For 8 crystals that contain indium, the table lists minimum direct gap and volume per atom. These are calculated values, obtained with PBE+D3(BJ) in CP2K. The mean atomic mass isn't a calculated result, of course: it follows directly from the formula.

```
crystal   structure  minimum direct gap (eV)  volume per atom (Å³)  mean atomic mass (u)
Ga5InTe6         Cm                     0.68                 30.99                 102.4
AlInO3         C2/m                     2.42                 12.05                  38.0
Ga2InP3        P3m1                     0.87                 22.08                  57.9
ZnAlInO4        R3m                     1.80                 11.44                  38.7
GaInP2        P-4m2                     0.89                 22.89                  61.6
InSe            R3m                     0.31                 29.56                  96.9
GaInO3          R-3                     1.63                 11.55                  46.5
AlIn2P3        P3m1                     1.18                 23.78                  58.3
```

Of all the crystals here, Ga5InTe6 has the largest volume per atom (30.99 Å³) and ZnAlInO4 the smallest (11.44 Å³). The table suggests that the volume per atom tends to be larger in crystals whose mean atomic mass is higher, at least as a rule. The trend breaks down for ZnAlInO4 and AlInO3. Although ZnAlInO4 has the higher mean atomic mass of the two (38.7 u and 38.0 u), its volume per atom is smaller than that of AlInO3 (11.44 Å³ and 12.05 Å³). The mean volume per atom is 11.68 Å³ for the 3 crystals that contain oxygen and 25.86 Å³ for all the others.